Here are calculated values for 9 crystals of space group P3m1, covering formation energy and volume per atom, obtained with PBEsol using GPAW 26.7.0.

| crystal | formation energy (eV/atom) | volume per atom (Å³) |
|---|---|---|
| Si5SnC6 | 0.010 | 11.260 |
| Mo2Si3C5 | 0.200 | 11.264 |
| VWC2 | 0.302 | 11.843 |
| Si12SnC3 | 0.287 | 16.719 |
| Ag5Au4Sn3 | -0.078 | 18.576 |
| CoAuSn2 | -0.170 | 19.098 |
| SiGe2 | 0.021 | 21.931 |
| AlGa5As6 | -0.329 | 23.022 |
| HfTi2SnO8 | -2.610 | 26.820 |

- HfTi2SnO8 has the largest volume per atom in the table at 26.820 Å³, while Si5SnC6 has the smallest at 11.260 Å³.
- Crystals with a larger volume per atom tend to have a lower formation energy, though the trend is not strict.
- The trend breaks for Si12SnC3 relative to Si5SnC6, where a larger volume per atom (16.719 Å³ rather than 11.260 Å³) comes with a formation energy that is higher, namely 0.287 eV/atom rather than 0.010 eV/atom.
- Averaged over the 4 entries that contain carbon, the volume per atom is 12.771 Å³, while the remaining crystals average 21.889 Å³.